For 10 crystals that contain molybdenum, we calculated the maximum atomic spin moment, formation energy and volume per atom with PBE, using VASP 6.6.1. The results are collected in the following table. Unlike the other columns, the mean atomic mass is simply worked out from the formula.

\begin{tabular}{lrrrr}
\hline
crystal & max. spin moment of an atom (μB) & mean atomic mass (u) & formation energy (eV/atom) & volume per atom (Å³) \\
\hline
FeMoAs8 (P-31c) & 0.0 & 75.1 & -0.101 & 18.06 \\
VMoAs3 (C2/m) & 0.0 & 74.3 & -0.315 & 17.04 \\
CoMo8Si2Sb4 (I-42m) & 0.0 & 91.3 & -0.001 & 16.57 \\
Ta4Co2WMo (P4/mmm) & 1.1 & 140.2 & -0.108 & 15.81 \\
Ni5W6Mo4 (P4\_2/mnm) & 0.0 & 118.7 & 0.040 & 14.20 \\
Mn12Re12WMo4 (I-43m) & 0.0 & 119.4 & -0.072 & 13.39 \\
NbCo6Mo (P4/mmm) & 0.3 & 67.8 & -0.102 & 11.75 \\
AlCo6Mo (P4/mmm) & 0.7 & 59.6 & -0.122 & 11.27 \\
Mn20Mo3C6 (Fm-3m) & 1.0 & 50.3 & -0.063 & 9.98 \\
CrMoC2 (P4/mmm) & 2.0 & 43.0 & 0.109 & 9.74 \\
\hline
\end{tabular}

Crystals with a larger volume per atom mostly have a smaller maximum atomic spin moment. This does not hold for Ta4Co2WMo and NbCo6Mo. The volume per atom of Ta4Co2WMo is larger (15.81 Å³ against 11.75 Å³), but its maximum atomic spin moment of 1.1 μB is larger than the 0.3 μB of NbCo6Mo.